Outward shift of the neighbours and maximum shift of a host atom in a set of point defects in crystals that contain gallium

VASP 6.6.1 was used with PBEsol for all entries. The table holds outward shift of the neighbours and maximum shift of a host atom. It covers 15 point defects in crystals that contain gallium.

| crystal | crystal structure | defect | mean outward shift of neighbours (Å) | max. shift of a host atom (Å) |
|---|---|---|---|---|
| Al2GaInSe6 | Pm | Se vacancy (site 5 of 6), cell of 29 atoms | 0.001 | 0.779 |
| GaN | wurtzite | N-on-Ga antisite, cell of 36 atoms | 0.035 | 0.221 |
| AlGa2SbP2 | P3m1 | Sb vacancy, cell of 23 atoms | −0.402 | 0.680 |
| GaCuSe2 | I-42d | Se vacancy, cell of 31 atoms | 0.064 | 0.640 |
| Al7GaP8 | R3m | P vacancy (site 3 of 8), cell of 47 atoms | −0.236 | 0.400 |
| GaIn3Sb4 | R3m | In-on-Sb antisite (site 4 of 4), cell of 32 atoms | −0.022 | 0.054 |
| AlGa2In2P5 | R3m | Ga vacancy (site 1 of 2), cell of 29 atoms | −0.237 | 0.696 |
| AlGaInN3 | P3m1 | Al-on-Ga antisite (site 2 of 2), cell of 36 atoms | −0.045 | 0.055 |
| Al2Ga3InP6 | R3 | Ga-on-P antisite (site 3 of 4), cell of 24 atoms | 0.077 | 0.161 |
| GaInN2 | R3m | Ga-on-In antisite, cell of 28 atoms | −0.158 | 0.172 |
| GaIn4As3P2 | R3m | In vacancy (site 2 of 4), cell of 29 atoms | −0.412 | 0.481 |
| ZrZn2Ga | P4/mmm | Zn-on-Zr antisite, cell of 32 atoms | −0.044 | 0.059 |
| Al3GaP4 | Amm2 | Al vacancy (site 2 of 2), cell of 31 atoms | −0.118 | 0.127 |
| GaInP2 | P-4m2 | P-on-In antisite, cell of 32 atoms | −0.111 | 0.130 |
| Al7GaN8 | Pm | N vacancy (site 1 of 8), cell of 31 atoms | −0.024 | 0.037 |

In this set, the maximum shift of a host atom does not follow the outward shift of the neighbours in any clear way. 4 of the crystals contain nitrogen. Their mean maximum shift of a host atom is 0.121 Å. For the others it is 0.382 Å. Among these crystals, the Se vacancy in Al2GaInSe6 has the largest maximum shift of a host atom. The N vacancy in Al7GaN8 has the smallest one.